Unnamed-code calculations with PBEsol supplied the volume per atom, band gap, net spin moment per atom and density of the 7 crystals of space group Cc tabulated below. Such calculations leave open whether every crystal here can be made. Several are known only on paper.

```
crystal  volume per atom (Å³)  band gap (eV)  net moment per atom (μB)  density (g/cm³)
VCuAsO6                12.869            0.0                     0.111            4.092
VCoAsO6                12.802            0.2                     0.333            4.047
VNiAsO6                12.515            0.9                     0.222            4.136
VNiSbO6                13.584            0.2                     0.222            4.447
FeNi2C                  9.592            0.0                     0.559            8.017
Fe2NiC                  9.526            0.0                     0.855            7.948
MnFeP2                 11.179            0.0                     0.401            6.414
```

In most cases, a crystal whose net spin moment per atom is larger also has a higher density. Compared with VNiAsO6, VCoAsO6 has a larger net spin moment per atom, 0.333 μB against 0.222 μB. Even so, its density of 4.047 g/cm³ is lower than that of VNiAsO6, 4.136 g/cm³. Of the crystals listed, FeNi2C has the highest density, 8.017 g/cm³, and VCoAsO6 the lowest, 4.047 g/cm³. Split by whether they contain iron, the crystals give mean densities of 7.460 g/cm³ for the 3 that do and 4.181 g/cm³ for the others.